**Density and mean nearest-neighbour distance of crystals that contain germanium**

The table below lists the density and mean nearest-neighbour distance of 15 crystals that contain germanium, calculated with PBEsol in VASP.

| crystal | structure | density (g/cm³) | mean nearest-neighbour distance (Å) |
|---|---|---|---|
| TaNiSiGe | Pm | 9.87 | 2.42 |
| TaNi6Si3Ge3 | P-6m2 | 8.69 | 2.40 |
| Mn5FeGe2 | Amm2 | 8.61 | 2.47 |
| EuRhGe3 | I4mm | 8.25 | 2.55 |
| CoGe | P-3m1 | 7.96 | 2.49 |
| La2Zn6GeSn2 | Amm2 | 7.26 | 2.67 |
| HfGe2N4 | Pm | 6.62 | 1.87 |
| Ge4Sn3Te3Se4 | R3m | 6.24 | 2.85 |
| TiSiGe | Fdd2 | 5.62 | 2.57 |
| Ge7Sn | R3m | 5.37 | 2.48 |
| GeC3 | Imm2 | 5.25 | 1.63 |
| MgCdGe | I-4m2 | 5.21 | 2.79 |
| MgCdGe2O4 | P4mm | 4.76 | 2.03 |
| Y3SiGeF | P-4m2 | 4.67 | 2.59 |
| Si6GeSn3C2 | P3 | 4.49 | 2.05 |

Sorting the entries by mean nearest-neighbour distance did not bring any order into the density. The mean nearest-neighbour distance of CoGe (2.49 Å) was close to that of Ge7Sn (2.48 Å), while the density differed markedly, at 7.96 g/cm³ and 5.37 g/cm³.